Calculations with PBE in the unnamed code provide the density and volume per atom of 10 crystals that contain tellurium, which are set out in the table below. Whereas the other quantities were calculated, the mean atomic mass is obtained directly from the formula of each crystal.

| crystal | structure | mean atomic mass (u) | density (g/cm³) | volume per atom (Å³) |
|---|---|---|---|---|
| Sn3Te | Cu3Au type | 121 | 6.841 | 29.4 |
| MoTeS4 | P6/mmm | 59 | 3.605 | 27.0 |
| Au2TeS3 | F222 | 103 | 7.502 | 22.8 |
| HfMoTe6 | Pm | 130 | 7.129 | 30.3 |
| WTe | rock salt | 156 | 11.384 | 22.7 |
| HfSn2Te6 | P-31m | 131 | 6.535 | 33.4 |
| CdTe | P4/mmm | 120 | 7.359 | 27.1 |
| Be3CdTe4 | Pmn2_1 | 81 | 5.277 | 25.6 |
| TiTe2 | P6/mmm | 101 | 6.641 | 25.3 |
| TiTe | zinc blende | 88 | 4.773 | 30.5 |

Of all the crystals listed, WTe shows the highest density (11.384 g/cm³), while the lowest density belongs to MoTeS4 (3.605 g/cm³). There is a general tendency for the mean atomic mass to increase along with the density: a higher density usually goes together with a higher mean atomic mass. Au2TeS3 runs against this tendency: its density of 7.502 g/cm³ is higher than that of HfSn2Te6 (6.535 g/cm³), yet its mean atomic mass, 103 u, is lower than the 131 u found for HfSn2Te6. The volume per atom of HfSn2Te6, 33.4 Å³, exceeds that of Au2TeS3, 22.8 Å³, by enough to make HfSn2Te6 the less dense crystal, even though its atoms are heavier on average.

Measured volumes are, as a rule, slightly smaller than those from PBE, and measured densities accordingly slightly higher.